Crystals of space group P-3m1: density of states near the Fermi level and maximum atomic spin moment

This table holds calculated density of states near the Fermi level and maximum atomic spin moment for 11 crystals of space group P-3m1. The method was WC, and the program was FLEUR. Relaxation of the structures was done earlier, with PBEsol. The mean atomic mass is not a calculated result but follows from the formula.

| crystal | mean atomic mass (u) | DOS within 0.2 eV of the Fermi level (states/eV per atom) | max. spin moment of an atom (μB) |
|---|---|---|---|
| SrMn2P2 | 52 | 0.7 | 1.75 |
| Pr2SO2 | 69 | 3.3 | 1.90 |
| Fe3Co2Pd | 65 | 1.1 | 2.79 |
| Co3Pt2 | 113 | 1.0 | 1.86 |
| Fe2Co3Pt | 81 | 0.9 | 2.65 |
| BaMn2P2 | 62 | 0.7 | 1.77 |
| Co2Rh | 74 | 1.1 | 1.70 |
| Cs2HfVBr6 | 97 | 0.4 | 1.69 |
| Fe3Co2Pt | 80 | 1.1 | 2.78 |
| CaMn2P2 | 42 | 0.7 | 1.66 |
| Fe3Co2Ni | 57 | 1.2 | 2.71 |

At the ends of the maximum atomic spin moment range stand CaMn2P2, with 1.66 μB, and Fe3Co2Pd, with 2.79 μB. Density of states near the Fermi level and maximum atomic spin moment tend to rise together in this table.

An exception is Pr2SO2. Its density of states near the Fermi level, 3.3 states/eV per atom, is higher than that of Fe3Co2Pd, 1.1 states/eV per atom, but its maximum atomic spin moment, 1.90 μB, is smaller than the 2.79 μB of Fe3Co2Pd. In the series Fe3Co2Ni 2.71 μB, Fe3Co2Pd 2.79 μB, Fe3Co2Pt 2.78 μB, one element moves down its group, and the maximum atomic spin moment does not change in one direction. Split by whether they contain iron, the crystals give mean maximum atomic spin moments of 2.73 μB for the 4 that do and 1.76 μB for the others.